# Debye temperature, bulk modulus and formation energy of crystals that contain germanium

The rows hold 6 crystals that contain germanium. Their Debye temperature, bulk modulus and formation energy are calculated values, obtained with r2SCAN in the unnamed code. Some of these crystals exist only on paper. Calculations of this kind do not show which ones can be made.

```
crystal            structure  elastic Debye temperature (K)  bulk modulus (GPa)  formation energy (eV/atom)
Ge7C                  Pmn2_1                         398.21                82.0                      0.3378
VMoSiGe3                  Cm                         578.34               169.5                     -0.1542
Zn2Ge2SbP3                C2                         376.50                73.8                     -0.1882
TiTaSi2Ge2              F222                         510.96               154.6                     -0.3729
RbGeI3      cubic perovskite                         159.41                20.3                     -0.9823
Hf2GeSnO8               Immm                         538.52               223.5                     -2.7550
```

Crystals with a higher Debye temperature tend to have a higher bulk modulus. VMoSiGe3 and Hf2GeSnO8 go against this. VMoSiGe3 has the higher Debye temperature (578.34 K against 538.52 K) but the lower bulk modulus (169.5 GPa against 223.5 GPa).